Exercise: band gap and density of crystals that contain oxygen

The band gap and density of 11 crystals that contain oxygen are given below. These values come from calculations with PBEsol in Quantum ESPRESSO 7.5. The mean atomic mass is not a calculated result. It follows directly from the chemical formula.

| crystal | structure | mean atomic mass (u) | band gap (eV) | density (g/cm³) |
|---|---|---|---|---|
| InAuO | P4/mmm | 109.26 | 0.0 | 10.6 |
| Ba3SrO8 | Immm | 52.30 | 2.3 | 5.5 |
| MnAs2O6 | P-31m | 33.42 | 0.3 | 5.3 |
| BaSrTi2O6 | R3m | 41.67 | 2.1 | 5.6 |
| BaO2 | I4_1/amd | 56.44 | 0.0 | 3.8 |
| SrMgHfTiO6 | F-43m | 43.43 | 1.7 | 5.8 |
| PbZrO3 | Pbam | 69.28 | 2.7 | 8.1 |
| MgCdO2 | Pm | 42.18 | 0.6 | 5.0 |
| SrCdO2 | P4/mmm | 58.01 | 0.0 | 6.2 |
| ZrSi3O8 | C2 | 25.29 | 5.3 | 2.4 |
| MgSiO3 | C2/c | 20.08 | 4.6 | 3.1 |

The density and the mean atomic mass go roughly hand in hand here. A higher density generally comes with a higher mean atomic mass. An exception to the trend: BaSrTi2O6 has a higher density than BaO2 (5.6 g/cm³ against 3.8 g/cm³), but a lower mean atomic mass (41.67 u against 56.44 u). The atoms of BaO2 take up more room, 24.5 Å³ per atom against 12.3 Å³ for BaSrTi2O6. This is why BaO2 is the less dense crystal. Its heavier atoms are not enough to change that. Density depends only on mass and volume per atom. The band gaps here come from PBEsol. Such band gaps are usually smaller than measured ones.